For 14 crystals of two elements, the degree of spin polarisation near the Fermi level, density of states near the Fermi level and net spin moment per atom were calculated in VASP at the r2SCAN+rVV10 level and are listed in the table. Structure relaxation was done earlier, with PBE. Only the mean atomic mass is not a calculated value. It is derived from the formula.

```
crystal  structure  mean atomic mass (u)  degree of spin polarisation (%)  DOS within 0.2 eV of the Fermi level (states/eV per atom)  net moment per atom (μB)
FePd     CsCl type                  81.1                            76.07                                                        1.1                      1.78
Ni3Au        Fm-3m                  93.3                            69.17                                                        1.0                      0.47
Co3Ir     P6_3/mmc                  92.3                            52.64                                                        0.8                      1.62
FeCo          R-3m                  57.4                            67.22                                                        0.8                      2.30
VPt3        I4/mmm                 159.0                            45.56                                                        0.8                      0.26
Fe2As       P4/nmm                  62.2                            35.13                                                        0.7                      1.71
Mg7V         Fm-3m                  27.6                            23.58                                                        0.7                      0.40
FePd        P4/mmm                  81.1                            59.83                                                        0.6                      1.75
FePt        P4/mmm                 125.5                            54.81                                                        0.6                      1.77
FeNi        P4/mmm                  57.3                            56.71                                                        0.6                      1.76
MnSb     NiAs type                  88.3                             9.43                                                        0.4                      1.75
MnCu5         P2/m                  62.1                            23.80                                                        0.4                      0.68
MnPd        P4/mmm                  80.7                            15.62                                                        0.3                      2.29
MnPt        P4/mmm                 125.0                             3.06                                                        0.2                      2.28
```

The highest degree of spin polarisation near the Fermi level in the table belongs to FePd (CsCl type) (76.07 %), the lowest to MnPt (3.06 %). Sorting by density of states near the Fermi level roughly sorts by degree of spin polarisation near the Fermi level too: a higher density of states near the Fermi level mostly goes with a higher degree of spin polarisation near the Fermi level. VPt3 goes against this tendency. Its density of states near the Fermi level is higher than that of FePd (P4/mmm) (0.8 states/eV per atom against 0.6 states/eV per atom), yet its degree of spin polarisation near the Fermi level is lower (45.56 % against 59.83 %). Likewise, Fe2As has a higher density of states near the Fermi level than FePt (0.7 states/eV per atom against 0.6 states/eV per atom) but a degree of spin polarisation near the Fermi level that is lower (35.13 % against 54.81 %). In the series FeNi 56.71 %, FePd (P4/mmm) 59.83 %, FePt 54.81 %, the degree of spin polarisation near the Fermi level does not change in one direction only. Among the 4 crystals that contain manganese, the degree of spin polarisation near the Fermi level averages 12.98 %. The other crystals average 54.07 %.